**Arsenic-doped crystals that contain oxygen: change in volume per atom, distance to the site's neighbours and substitution energy**

What follows is a table of change in volume per atom, distance to the site's neighbours and substitution energy for 11 arsenic-doped crystals that contain oxygen, computed with MACE-MPA-0 in MACE 0.3.16.

| crystal | crystal structure | defect | change in volume (%) | mean distance to neighbours (Å) | substitution energy (eV) |
|---|---|---|---|---|---|
| Bi2TeO2 | I4/mmm | As-doped, cell of 25 atoms | -1.25 | 3.720 | 1.58 |
| Be5SO4 | R3m | As-doped, cell of 40 atoms | 0.57 | 2.195 | 2.23 |
| TiP2O7 | Pa-3 | As-doped, cell of 40 atoms | 0.77 | 1.702 | 4.09 |
| KZn2BBr2O3 | R32 | As-doped, cell of 36 atoms | 0.97 | 2.071 | 5.44 |
| LaGd3O6 | Pm | As-doped, cell of 30 atoms | 6.05 | 3.048 | 5.44 |
| In2PO5 | P-1 | As-doped, cell of 32 atoms | 5.52 | 2.269 | 5.80 |
| Ca2SnO4 | Pbam | As-doped, cell of 28 atoms | 6.47 | 2.651 | 6.02 |
| SnO2 | Pa-3 | As-doped, cell of 24 atoms | 10.43 | 2.300 | 6.49 |
| Ta2O5 | Cmmm | As-doped, cell of 28 atoms | 4.92 | 2.430 | 6.88 |
| LaAlO3 | R-3c | As-doped, cell of 40 atoms | 5.17 | 2.253 | 9.77 |
| MgSiO3 | Pnma | As-doped, cell of 40 atoms | 7.55 | 2.335 | 10.84 |

There is a tendency for a higher substitution energy to go with a larger change in volume per atom. It is a tendency, not a strict rule. Compare As-doped Ta2O5 with As-doped LaGd3O6: the substitution energy is 6.88 eV for As-doped Ta2O5 and 5.44 eV for As-doped LaGd3O6, so As-doped Ta2O5 has the higher substitution energy. Even so, its change in volume per atom of 4.92 % is smaller than the 6.05 % of As-doped LaGd3O6. The substitution energy is highest for As-doped MgSiO3 (10.84 eV) and lowest for As-doped Bi2TeO2 (1.58 eV). The defect energies are for neutral defects, with atoms exchanged against the pure elements.